### Results for crystals of space group R-3: lattice parameter c, density, band gap and volume per atom

The following table holds the lattice parameter c, density, band gap and volume per atom of 6 crystals of space group R-3. All values come from calculations with r2SCAN-L in VASP 6.6.1.

```
crystal     c (Å)  density (g/cm³)  band gap (eV)  volume per atom (Å³)
ZnSiO3     13.849             5.17            4.1                 9.086
ZnSnO3     14.110             6.66            1.7                11.576
RbAlC2O6   18.834             3.18            4.9                12.136
ZnGeO3     13.919             6.15            2.6                10.049
Ba2LaTaO6  14.797             7.08            3.9                16.190
CsAlC2O6   20.249             3.55            4.8                13.084
```

Sorting by band gap, we find that the density mostly falls as the band gap rises. A case that does not fit is the comparison of Ba2LaTaO6 (band gap 3.9 eV, density 7.08 g/cm³) with ZnSnO3 (band gap 1.7 eV, density 6.66 g/cm³), where the larger band gap is accompanied by a higher density. RbAlC2O6 gives the largest band gap, 4.9 eV. At the other end, ZnSnO3 gives 1.7 eV.